# Table of minimum direct gaps for crystals that contain phosphorus

Calculated with HSE06 in the unnamed plane-wave code, the minimum direct gaps of 10 crystals that contain phosphorus are collected in the table below. Before these calculations, all structures were relaxed with r2SCAN. Unlike the other columns, the mean atomic mass comes directly from the formula.

```
crystal            minimum direct gap (eV)  mean atomic mass (u)
MgCdSi2P4 (I-4)                       2.11                 39.60
Ga7As6P (R3m)                         1.51                 69.18
B6PN5 (Cm)                            3.07                 13.82
Ga5InP6 (P3m1)                        1.71                 54.11
Mg3P2 (Ia-3)                          2.24                 26.97
AlP (zinc blende)                     4.18                 28.98
Ga4SbAsP2 (Amm2)                      0.90                 67.19
Mg3P2 (Pn-3m)                         1.86                 26.97
Ga3InAs2P2 (P3m1)                     0.93                 66.97
AgPN2 (I-42d)                         4.16                 41.71
```

The table shows a tendency for a larger minimum direct gap to go along with a lower mean atomic mass. AgPN2 and Mg3P2 (Pn-3m) go against this tendency. The minimum direct gap of AgPN2 is larger (4.16 eV against 1.86 eV), but its mean atomic mass is higher (41.71 u against 26.97 u). Of all entries, AlP has the largest minimum direct gap, at 4.18 eV, and Ga4SbAsP2 the smallest, at 0.90 eV.